Calculated volume per atom, effective hole mass and minimum direct gap for 12 crystals of three elements (AM05, SIESTA 5.4.2).

| crystal | volume per atom (Å³) | hole mass (mₑ) | minimum direct gap (eV) |
|---|---|---|---|
| K2BrCl (R-3m) | 34.4 | 1.8 | 4.65 |
| GaInO3 (R3c) | 11.2 | 1.5 | 1.55 |
| LuBO3 (R-3c) | 11.3 | 1.2 | 5.38 |
| TlCu2Br3 (Cmcm) | 27.4 | 1.2 | 2.07 |
| CsCu2I3 (Cmcm) | 35.2 | 1.0 | 2.14 |
| AlGa2N3 (Cm) | 11.2 | 0.5 | 2.59 |
| Sc2SeO2 (I4/mmm) | 14.5 | 0.5 | 2.00 |
| Zn5Hg3S8 (P3m1) | 21.9 | 0.4 | 0.68 |
| Al5AsP4 (Cm) | 21.2 | 0.4 | 1.76 |
| AlGa2P3 (Cm) | 20.6 | 0.3 | 1.51 |
| Cd2SeS (P-4m2) | 26.3 | 0.2 | 0.94 |
| Al3Sb2As (I-4m2) | 27.4 | 0.2 | 0.97 |

There is a general tendency here for a larger minimum direct gap to go with a larger effective hole mass. AlGa2N3 goes against this: its minimum direct gap is larger than that of GaInO3 (2.59 eV against 1.55 eV), yet its effective hole mass of 0.5 mₑ is smaller than the 1.5 mₑ of GaInO3. The largest minimum direct gap in the table is that of LuBO3 (5.38 eV), the smallest that of Zn5Hg3S8 (0.68 eV).